Calculated with SevenNet-l3i5 in SevenNet 0.13.0, the volume per atom, formation energy, maximum zone-centre phonon frequency without LO shift and density of 11 crystals of space group C2/c are collected in the table below.

| crystal | volume per atom (Å³) | formation energy (eV/atom) | max. phonon at Γ, no LO shift (cm⁻¹) | density (g/cm³) |
|---|---|---|---|---|
| In2CuSn2 | 24.32 | 0.004 | 143.10 | 7.246 |
| Sr3Si2As4 | 27.59 | −0.837 | 394.03 | 4.138 |
| Sr3Si2Sb4 | 32.72 | −0.591 | 402.16 | 4.545 |
| Sr3Si2P4 | 25.22 | −0.894 | 432.46 | 3.240 |
| GaAuO3 | 12.71 | −0.815 | 599.85 | 8.220 |
| CaPb2O5 | 16.16 | −1.328 | 603.01 | 6.867 |
| AlAuO3 | 11.88 | −1.302 | 652.33 | 7.604 |
| CaCdSi2O6 | 12.74 | −2.543 | 1014.92 | 3.971 |
| LuAlSi2O7 | 11.46 | −2.986 | 1128.32 | 4.876 |
| MgTeH2O5 | 12.41 | −1.333 | 3157.45 | 3.478 |
| MgH2SO5 | 10.28 | −1.668 | 3157.92 | 2.483 |

The highest maximum zone-centre phonon frequency without LO shift in the table belongs to MgH2SO5 (3157.92 cm⁻¹), the lowest to In2CuSn2 (143.10 cm⁻¹). Crystals with a higher maximum zone-centre phonon frequency without LO shift mostly have a lower formation energy. With a maximum zone-centre phonon frequency without LO shift of 3157.45 cm⁻¹, MgTeH2O5 exceeds CaCdSi2O6 (1014.92 cm⁻¹) in this respect, yet the formation energy of MgTeH2O5, −1.333 eV/atom, is higher than that of CaCdSi2O6, −2.543 eV/atom.